## Crystals that contain tin: density and volume per atom

Calculations with CHGNet 0.3.0+D3(BJ) in the chgnet package give the density and volume per atom of 19 crystals that contain tin, collected in the table below. The mean atomic mass is not a result of the calculations. It follows directly from the chemical formula. Calculations of this kind cannot tell whether all of these crystals can actually be made, and some of them exist only on paper.

```
crystal             mean atomic mass (u)  density (g/cm³)  volume per atom (Å³)
SnO2 (P6_3/mmc)                    50.24            2.829                29.483
Hf3SnO8 (P3m1)                     65.18            3.613                29.954
Ca3SnO (Pm-3m)                     50.99            3.827                22.122
Si7SnC8 (Cm)                       25.71            3.936                10.849
TiSn2S6 (P-3m1)                    53.07            4.199                20.986
Rb2SnF6 (P-3m1)                    44.85            4.236                17.583
Ca2TiSnO6 (P4/mmm)                 34.27            4.604                12.361
Ca2SnO4 (Pbam)                     37.55            4.742                13.151
SnSeS (P6_3mc)                     76.58            5.410                23.506
TiSn2Se4S2 (P3m1)                  73.92            5.502                22.309
Sr2TiSnO6 (P4/mmm)                 43.78            5.652                12.863
SnSiO4 (Cmmm)                      35.13            5.843                 9.984
GeSn2Se6 (C2/m)                    87.10            6.100                23.708
SnSe2 (CdI2 type)                  92.22            6.230                24.580
GeSnO4 (P-42_1m)                   42.56            6.453                10.950
Ba2TiSnO6 (P4/mmm)                 53.72            6.526                13.670
Ce2SnO6 (P-3m1)                    54.99            7.207                12.671
ZrSnPb2O6 (R3m)                    72.03            8.285                14.437
TiSnPb2O6 (P4/mmm)                 67.70            8.579                13.103
```

As a rule, volume per atom and mean atomic mass rise together in this table. The tendency has exceptions, among them SnO2 and ZrSnPb2O6. Although the volume per atom of SnO2 is larger, at 29.483 Å³ against 14.437 Å³, its mean atomic mass is lower: 50.24 u against 72.03 u. Consider Ca2TiSnO6 12.361 Å³, Sr2TiSnO6 12.863 Å³, Ba2TiSnO6 13.670 Å³. Each step replaces one element by the one below it in the periodic table, and each step raises the volume per atom. With a volume per atom of 13.151 Å³ against 13.103 Å³, Ca2SnO4 and TiSnPb2O6 are close in that respect. Their mean atomic masses are not, at 37.55 u and 67.70 u. Hf3SnO8 tops the list for volume per atom with 29.954 Å³, while SnSiO4 comes last with 9.984 Å³.